We look at 9 crystals that contain boron. Their volume per atom, net spin moment per atom and band gap on the k-point mesh were calculated with PBE+U. The code was VASP. Gaps under 0.1 eV are given as zero.

```
crystal     structure  volume per atom (Å³)  net moment per atom (μB)  gap on the k-point mesh (eV)
Gd4Fe3B6         R-3m                 14.09                     1.987                          0.00
K2Co2B2O7       P-31c                 15.04                     0.000                          0.47
Eu2CdB6O12        R-3                 11.99                     0.667                          1.95
V4B6O15            R3                 11.69                     0.160                          2.19
AlFe3B6O15         R3                 11.19                     0.200                          2.52
CaCrB3O7         Cmme                  9.05                     0.250                          2.89
MgCrB3O7         Cmme                  8.69                     0.000                          3.57
EuBClF4        Pmn2_1                 15.31                     1.000                          4.00
Ca4GdB3O10         Cm                 12.84                     0.389                          4.37
```

The band gap on the k-point mesh ranges from 0.00 eV for Gd4Fe3B6 to 4.37 eV for Ca4GdB3O10. Volume per atom does not tell us much about band gap on the k-point mesh here. There is no clear pattern.